The table lists the formation energy, volume per atom and Debye temperature of 9 crystals that contain zirconium, as calculated with PET-OMAD-S+D3(BJ) in UPET 0.3.1.

```
crystal                formation energy (eV/atom)  volume per atom (Å³)  elastic Debye temperature (K)
Zr3HfPb4S12 (Pm)                           -1.285                21.377                            249
ZrHfPb2S6 (Pmc2_1)                         -1.290                21.350                            243
ZrHf3Pb4S12 (Pm)                           -1.294                21.331                            232
ZrRhAs (half-Heusler)                      -1.024                17.813                            356
Zr3HfSi4Se4 (I4mm)                         -1.242                17.186                            439
ZrHfSi2Se2 (Imma)                          -1.218                17.114                            422
ZrHf3Si4Se4 (I4mm)                         -1.195                17.047                            405
Zr2SiN4 (I-42d)                            -1.513                12.202                            570
ZrSi7C8 (Pm)                               -0.174                10.836                            858
```

The Debye temperature ranges from 232 K for ZrHf3Pb4S12 to 858 K for ZrSi7C8. The Debye temperature is mostly lower where the volume per atom is larger. An exception is formed by Zr3HfPb4S12 and ZrHf3Pb4S12: the volume per atom of Zr3HfPb4S12 (21.377 Å³) is larger than that of ZrHf3Pb4S12 (21.331 Å³), yet its Debye temperature (249 K) is higher than that of ZrHf3Pb4S12 (232 K). When the 5 crystals that contain silicon are taken separately, their mean Debye temperature is 539 K, against 270 K for all others. Some of these crystals exist only on paper, and calculations of this kind do not show whether all of them can be made.